For 17 crystals of space group R3 that contain oxygen, the lattice parameter a, elastic constant C11 and Young's modulus were calculated with PBEsol using the unnamed code, and the results are collected below.

```
crystal         a (Å)  C11 (GPa)  Young's modulus (GPa)
LuAl2GaO6      5.0708        363                  240.4
MgCdGeSnO6     5.2524        320                  224.9
AlInO3         5.2507        349                  219.4
Ti2AlCuO6      4.9978        353                  215.6
Sc2AlInO6      5.2291        327                  214.4
Lu4ScAl2GaO12  5.3181        324                  210.3
Sc2FeCoO6      5.1202        329                  210.2
Cd2GeSnO6      5.4068        331                  208.2
ScGaO3         5.2388        340                  205.7
ZrTiZn2O6      5.1803        314                  193.7
Lu2MgHfO6      5.4565        283                  188.2
Y3AlO6         5.5202        295                  183.3
Na2TaNbO6      5.4888        232                  168.7
TiZn2PbO6      5.2588        278                  164.0
Li4TaNbVBiO12  5.1275        196                  160.1
LaScFeBiO6     5.6522        254                  149.1
ScAlBi2O6      5.5807        267                  146.7
```

The Young's modulus mostly rises along with the elastic constant C11. It does not hold for ScGaO3 and MgCdGeSnO6. Here the crystal with the higher elastic constant C11, ScGaO3 (340 GPa against 320 GPa), is also the one whose Young's modulus is lower (205.7 GPa against 224.9 GPa). Averaged over the 3 crystals that contain bismuth, the elastic constant C11 is 239 GPa. For the rest it is 317 GPa.